# Maximum shift of a host atom and outward shift of the neighbours of point defects in crystals that contain copper

Below you'll find 6 point defects in crystals that contain copper with their maximum shift of a host atom and outward shift of the neighbours. These are calculated values. The method was LDA, run in GPAW.

| crystal | crystal structure | defect | max. shift of a host atom (Å) | mean outward shift of neighbours (Å) |
|---|---|---|---|---|
| GaCu2BSe4 | I-4 | Ga vacancy, cell of 31 atoms | 0.17 | −0.163 |
| InCuTe2 | I-42d | Cu vacancy, cell of 31 atoms | 0.14 | −0.143 |
| CrCuSe2 | R3m | Se vacancy (6-fold site), cell of 27 atoms | 0.70 | −0.303 |
| GaCuSe2 | I-42d | Cu vacancy, cell of 31 atoms | 0.15 | −0.141 |
| Ga2Cu | P4/mmm | Cu-on-Ga antisite, cell of 24 atoms | 0.16 | −0.064 |
| Al2CoCu | P4/mmm | Cu-on-Al antisite, cell of 32 atoms | 0.06 | −0.009 |

Outward shift of the neighbours and maximum shift of a host atom mostly move in opposite directions. Where the outward shift of the neighbours is larger, the maximum shift of a host atom is usually smaller. The Cu-on-Ga antisite in Ga2Cu and the Cu vacancy in InCuTe2 go against this. The Cu-on-Ga antisite in Ga2Cu has the larger outward shift of the neighbours, −0.064 Å against −0.143 Å. Yet its maximum shift of a host atom is larger, 0.16 Å against 0.14 Å.